Below, 15 crystals of space group Pm that contain tin are listed together with their density of states near the Fermi level, formation energy and density, which were obtained from PBEsol calculations in VASP 6.6.1. The mean atomic mass is included for reference and follows from the formula rather than from the calculations.

```
crystal        DOS within 0.2 eV of the Fermi level (states/eV per atom)  formation energy (eV/atom)  density (g/cm³)  mean atomic mass (u)
CuSnBi2                                                             0.52                      0.1122              9.8                 150.1
In3Pt3Sn2                                                           0.33                     −0.3463             11.8                 145.9
InAg3Au2Sn2                                                         0.31                     −0.0912             11.1                 133.7
AgAuPdSn                                                            0.39                     −0.2373             12.7                 132.5
Zn3Pt3Sn2                                                           0.32                     −0.3799             12.5                 127.3
InAg7AuSn                                                           0.31                      0.0377             10.8                 118.6
CdAg2Sn                                                             0.28                     −0.0036              9.5                 111.7
CuAg2Sn                                                             0.27                      0.0111              9.8                  99.5
Zn3Ag3Sn2                                                           0.29                      0.0153              8.6                  94.6
Cu3Ag2PdSn2                                                         0.29                     −0.1047             10.0                  93.8
Zn3Pd3GeSn                                                          0.29                     −0.3376              9.6                  88.3
Ge3Sn4C                                                             0.22                      0.3953              5.8                  88.1
Ni2Cu3AgSn2                                                         0.43                     −0.0486              9.7                  81.7
CoNiPd2Si2Sn2                                                       0.29                     −0.3559              8.3                  78.0
Si4GeSnC2                                                           0.26                      0.3409              4.2                  41.0
```

For AgAuPdSn a density of 12.7 g/cm³ was obtained, the highest in the set, and for Si4GeSnC2 one of 4.2 g/cm³, the lowest. Crystals with a higher mean atomic mass tend to have a higher density as well. An exception is found in CuSnBi2 and Zn3Pt3Sn2: the mean atomic mass of CuSnBi2 is higher (150.1 u against 127.3 u), yet its density is lower (9.8 g/cm³ against 12.5 g/cm³). Although the atoms of CuSnBi2 are heavier on average, its density is lower than that of Zn3Pt3Sn2. The reason is that more room is taken up per atom in CuSnBi2, 25.5 Å³ compared with 16.9 Å³, and density is given by the mean atomic mass over the volume per atom. CdAg2Sn and Cu3Ag2PdSn2 also depart from the tendency. Although a higher mean atomic mass is obtained for CdAg2Sn (111.7 u, compared with 93.8 u for Cu3Ag2PdSn2), its density of 9.5 g/cm³ is lower than the 10.0 g/cm³ found for Cu3Ag2PdSn2. CdAg2Sn is the less dense of the two, although its atoms are heavier. This is explained by the room they take up: the volume per atom is 19.5 Å³ for CdAg2Sn, against 15.6 Å³ for Cu3Ag2PdSn2. Since density is the mean atomic mass divided by the volume per atom, the larger volume outweighs the higher mass. Although Zn3Pd3GeSn and Ge3Sn4C have almost equal mean atomic masses (88.3 u and 88.1 u), their densities are clearly different, at 9.6 g/cm³ and 5.8 g/cm³. The 3 crystals that contain germanium have a mean density of 6.5 g/cm³. For the others, the mean is 10.4 g/cm³.